# Calculated ionisation energy and layer spacing for sheets that contain titanium

This brief covers 8 sheets that contain titanium. For each, it gives ionisation energy and layer spacing. The values come from r2SCAN+D3(BJ) calculations run in the unnamed plane-wave code.

```
crystal           form  ionisation energy (eV)  layer spacing (Å)
ZrHf2TiS8     3 layers                   6.554             5.8427
HfTiSe2S2     2 layers                   5.785             6.0040
Hf2TiSe4S2    2 layers                   5.849             6.0696
HfTi2Se6      2 layers                   5.465             6.1103
HfTiSe4       3 layers                   5.568             6.1311
TiGeTe6       2 layers                   4.890             6.9220
Zr2TiSnN4Cl4  2 layers                   6.832             8.0525
TiS3          2 layers                   5.576             8.7183
```

No clear trend links the layer spacing to the ionisation energy here. The 5 crystals that contain hafnium have a mean layer spacing of 6.0315 Å. The others average 7.8976 Å. For layer spacing, TiS3 leads with 8.7183 Å. ZrHf2TiS8 comes last with 5.8427 Å.